Computed band gaps for a set of crystals with the antifluorite structure

This table contains 8 crystals with the antifluorite structure. Their band gaps were not taken from experiment but calculated with G0W0@PBE in VASP 6.6.1. These calculations were performed on structures that had already been relaxed at the r2SCAN level. The mean atomic mass listed in the table follows from the formula of each crystal rather than from the computed results.

| crystal | band gap (eV) | mean atomic mass (u) |
|---|---|---|
| Li2O | 7.4 | 10 |
| Li2S | 5.1 | 15 |
| K2S | 4.0 | 37 |
| K2Se | 3.7 | 52 |
| K2Te | 3.6 | 69 |
| Rb2Se | 3.3 | 83 |
| Mg2Ge | 0.5 | 40 |
| Mg2Sn | 0.2 | 56 |

At the upper end of the range of band gap lies Li2O with 7.4 eV. At the lower end lies Mg2Sn with 0.2 eV. The mean atomic mass and the band gap largely run in opposite directions: the larger the band gap, the lower the mean atomic mass in most cases. An exception to this tendency is K2Te: its band gap is larger than that of Mg2Ge (3.6 eV against 0.5 eV), yet its mean atomic mass is higher (69 u against 40 u). When one element is exchanged for the next heavier member of its group, as in K2S 4.0 eV, K2Se 3.7 eV, K2Te 3.6 eV, the band gap drops each time.